# Crystals of space group P4/mmm: band gaps

For 9 crystals of space group P4/mmm we tabulate the band gaps. These are computed results, obtained with WC using Quantum ESPRESSO. The crystal structures had been relaxed beforehand with a different method, PBEsol. The column of mean atomic masses needs no calculation, since it comes straight from the formula. Bear in mind that such calculations say nothing about whether each of these crystals can be made. Some are known only on paper.

| crystal | band gap (eV) | mean atomic mass (u) |
|---|---|---|
| RbAgCl2 | 1.302 | 66 |
| NaNbSO2 | 0.885 | 36 |
| La2ScTiO6 | 0.000 | 47 |
| Sc2ZnSi | 0.000 | 46 |
| ZrHfO4 | 3.378 | 56 |
| TiTaNb2N4 | 0.000 | 59 |
| BaCaTi2O6 | 1.832 | 37 |
| NaVSO2 | 0.000 | 28 |
| NaTaSO2 | 1.339 | 54 |

The mean atomic mass and the band gap show no obvious connection across these crystals. Down the group, the band gap climbs steadily: NaVSO2 0.000 eV, NaNbSO2 0.885 eV, NaTaSO2 1.339 eV.